# Change in volume per atom, gap between filled and empty levels, distance to the site's neighbours and substitution energy across a set of selenium-doped crystals

We calculated the change in volume per atom, gap between filled and empty levels, distance to the site's neighbours and substitution energy of 11 selenium-doped crystals with r2SCAN, running the calculations in the unnamed code. The table gathers the results.

| crystal | crystal structure | defect | change in volume (%) | gap between filled and empty levels (eV) | mean distance to neighbours (Å) | substitution energy (eV) |
|---|---|---|---|---|---|---|
| ScVO4 | I4_1/amd | Se-doped, cell of 36 atoms | 4.32 | 2.0 | 2.186 | 5.0 |
| MgZn3O4 | P3m1 | Se-doped, cell of 32 atoms | 4.69 | 0.8 | 2.339 | 3.3 |
| CdSiP2 | I-42d | Se-doped, cell of 40 atoms | 0.29 | 1.4 | 2.670 | 2.3 |
| Cd2Si2As3P | C2 | Se-doped, cell of 32 atoms | 1.61 | 0.0 | 2.602 | 0.8 |
| AlIn5N6 | P3m1 | Se-doped, cell of 36 atoms | 4.19 | 0.0 | 2.588 | 0.8 |
| ZnS | zinc blende | Se-doped, cell of 32 atoms | 0.95 | 2.6 | 2.427 | 0.4 |
| ZnSnAs2 | I-42d | Se-doped, cell of 32 atoms | 1.17 | 0.0 | 2.645 | 0.2 |
| MgCd5S6 | P3m1 | Se-doped, cell of 36 atoms | 0.73 | 1.7 | 2.633 | 0.2 |
| AlInBiAs | R3m | Se-doped, cell of 28 atoms | 1.47 | 0.0 | 2.740 | 0.1 |
| PbS | rock salt | Se-doped, cell of 32 atoms | 0.66 | 0.7 | 3.039 | 0.1 |
| Ga4SnSb2Te | I-42m | Se-doped, cell of 32 atoms | −1.28 | 0.3 | 2.622 | −0.2 |

Scanning the substitution energy column, you will find the largest value for Se-doped ScVO4, at 5.0 eV, and the smallest for Se-doped Ga4SnSb2Te, at −0.2 eV. A crystal with a larger distance to the site's neighbours will, more often than not, have a lower substitution energy. The trend breaks for Se-doped CdSiP2 and Se-doped ZnS: Se-doped CdSiP2 has a larger distance to the site's neighbours (2.670 Å, against 2.427 Å for Se-doped ZnS), but the substitution energy of Se-doped CdSiP2 is higher, at 2.3 eV against 0.4 eV. Compare Se-doped CdSiP2 and Se-doped ZnSnAs2. Their distance to the site's neighbours is almost identical (2.670 Å and 2.645 Å), while their substitution energy differs clearly (2.3 eV and 0.2 eV).

These are neutral defects. Their energies are for exchanging atoms with the pure elements.